Table of band gap, Young's modulus and bulk modulus for crystals that contain aluminium

The following table contains the band gap, Young's modulus and bulk modulus of 8 crystals that contain aluminium. These values were obtained by calculation with optB88-vdW, run in SIESTA.

```
crystal                   band gap (eV)  Young's modulus (GPa)  bulk modulus (GPa)
AlCo3 (Cu3Au type)                  0.0                    115                 186
Al3Co (Cu3Au type)                  0.0                    144                 126
AlRu (CsCl type)                    0.0                    260                 195
Al4PN3 (Cm)                         0.4                    205                 141
AlIn3N4 (P-43m)                     0.5                    153                 131
InAlN2 (P-4m2)                      1.2                    190                 149
ScAlInN3 (P3m1)                     1.7                    295                 194
YAlO3 (cubic perovskite)            2.9                    353                 206
```

Crystals with a larger band gap tended to have a higher Young's modulus as well. One exception was AlIn3N4, whose band gap of 0.5 eV was larger than the 0.0 eV of AlRu, while its Young's modulus, 153 GPa, was lower than that of AlRu, 260 GPa.